Crystals that contain silicon compared by formation energy, volume per atom and maximum atomic spin moment

Below are formation energy, volume per atom and maximum atomic spin moment of 14 crystals that contain silicon. None of the values is measured. They were computed in VASP with PBE+U. The mean atomic mass is not a calculated result. It follows from the formula.

\begin{tabular}{lrrrr}
\hline
crystal & formation energy (eV/atom) & mean atomic mass (u) & volume per atom (Å³) & max. spin moment of an atom (μB) \\
\hline
Lu2NiSi4O12 (C2/m) & -3.31 & 38 & 12.25 & 1.82 \\
Ca2VSi2O8 (P4bm) & -3.14 & 24 & 13.47 & 1.04 \\
Ca2Cr2SiO7 (P-42\_1m) & -2.75 & 27 & 13.53 & 2.83 \\
Li2FeSi2O6 (C2/c) & -2.72 & 20 & 12.17 & 3.73 \\
FeSi2Pb2O7 (P-42\_1m) & -2.43 & 53 & 15.15 & 3.73 \\
Na2Co2Si2O7 (Ama2) & -2.42 & 26 & 12.94 & 2.69 \\
CrCo4SiO8 (C2) & -1.83 & 32 & 10.26 & 2.70 \\
EuRh2SiP (I4/mmm) & -0.82 & 83 & 17.44 & 6.65 \\
Gd4Ga2Pd4Si (C2/c) & -0.82 & 111 & 20.67 & 6.98 \\
Gd2AuSi3 (Fmmm) & -0.76 & 99 & 20.44 & 6.93 \\
Gd2Co2NiSi5 (C2/c) & -0.75 & 63 & 15.21 & 6.89 \\
GdPdSi3 (P2/m) & -0.63 & 70 & 18.27 & 6.91 \\
Gd4Ga6NiSi6 (Im-3m) & -0.39 & 75 & 18.29 & 6.91 \\
Eu2Ag3Si5 (Ibam) & -0.22 & 77 & 20.06 & 6.72 \\
\hline
\end{tabular}

The trend is positive. A higher formation energy usually comes with a larger maximum atomic spin moment. Eu2Ag3Si5 and Gd4Ga2Pd4Si form an exception. Eu2Ag3Si5 has a higher formation energy (-0.22 eV/atom against -0.82 eV/atom). Its maximum atomic spin moment is smaller all the same (6.72 μB against 6.98 μB). Another departure involves CrCo4SiO8 and Li2FeSi2O6. With -1.83 eV/atom, CrCo4SiO8 exceeds the -2.72 eV/atom of Li2FeSi2O6 in formation energy. The maximum atomic spin moment of CrCo4SiO8 still does not follow. At 2.70 μB, it is smaller than the 3.73 μB of Li2FeSi2O6. The 7 crystals that contain oxygen have a mean formation energy of -2.66 eV/atom. The others average -0.63 eV/atom.